### Table of volume per atom, bulk modulus and band gap for crystals that contain arsenic

The following entries cover 7 crystals that contain arsenic. Their volume per atom, bulk modulus and band gap are calculated values, obtained with revPBE+D3(BJ) in CP2K. Mean atomic masses are derived from the formulae, not from the calculations.

\begin{tabular}{lrrrrr}
\hline
crystal & structure & volume per atom (Å³) & bulk modulus (GPa) & band gap (eV) & mean atomic mass (u) \\
\hline
AlAs & rock salt & 17.389 & 97 & 0.000 & 51.0 \\
InAs & zinc blende & 28.370 & 56 & 0.000 & 94.9 \\
AlIn2As3 & P3m1 & 26.067 & 62 & 0.310 & 80.2 \\
GaAs & zinc blende & 22.600 & 72 & 0.538 & 72.3 \\
B3SbAs2 & Imm2 & 14.645 & 127 & 0.900 & 50.7 \\
Al2AsP & R3m & 20.898 & 84 & 1.408 & 40.0 \\
Al3As2P & P3m1 & 21.332 & 82 & 1.456 & 43.6 \\
\hline
\end{tabular}

Arranged by bulk modulus, the crystals appear in an order that is the complete reverse of their order by volume per atom.